The table lists mean nearest-neighbour distance, minimum direct gap and surface energy for 12 films with (11-20) faces, calculated with r2SCAN in the unnamed plane-wave code.

| crystal | crystal structure | film | mean nearest-neighbour distance (Å) | minimum direct gap (eV) | surface energy (J/m²) |
|---|---|---|---|---|---|
| MgSiN2(11-20) | P3m1 | 9.3 Å | 1.76 | 2.161 | 0.97 |
| CdHgTeS(11-20) | R3m | 8.9 Å | 2.56 | 1.286 | 0.16 |
| Y2GaInN4(11-20) | R-3m | 5.0 Å | 2.12 | 0.256 | 2.03 |
| Mg2Zn3TeSe4(11-20) | R3m | 6.2 Å | 2.46 | 2.674 | 0.40 |
| MgZnSe2(11-20) | P3m1 | 8.3 Å | 2.44 | 2.983 | 0.42 |
| In3P2N(11-20) | P3m1 | 3.9 Å | 2.28 | 1.961 | 0.48 |
| CdHgTeSe(11-20) | P3m1 | 6.8 Å | 2.66 | 1.573 | 0.19 |
| Hg2SeS(11-20) | P3m1 | 4.2 Å | 2.49 | 1.576 | 0.15 |
| Si3Ge2SnC2(11-20) | P3m1 | 3.6 Å | 2.02 | 1.182 | 0.73 |
| Al2SbP(11-20) | P3m1 | 18.4 Å | 2.43 | 1.139 | 0.52 |
| In4AsP3(11-20) | P3m1 | 10.5 Å | 2.54 | 1.509 | 0.60 |
| K2ZnCdBi2(11-20) | P-6m2 | 7.2 Å | 2.97 | 0.499 | 0.36 |

A higher surface energy mostly comes with a smaller mean nearest-neighbour distance. Exceptions exist, among them In4AsP3(11-20) and MgZnSe2(11-20). The surface energy of In4AsP3(11-20) is higher (0.60 J/m² versus 0.42 J/m²), while its mean nearest-neighbour distance is larger (2.54 Å versus 2.44 Å).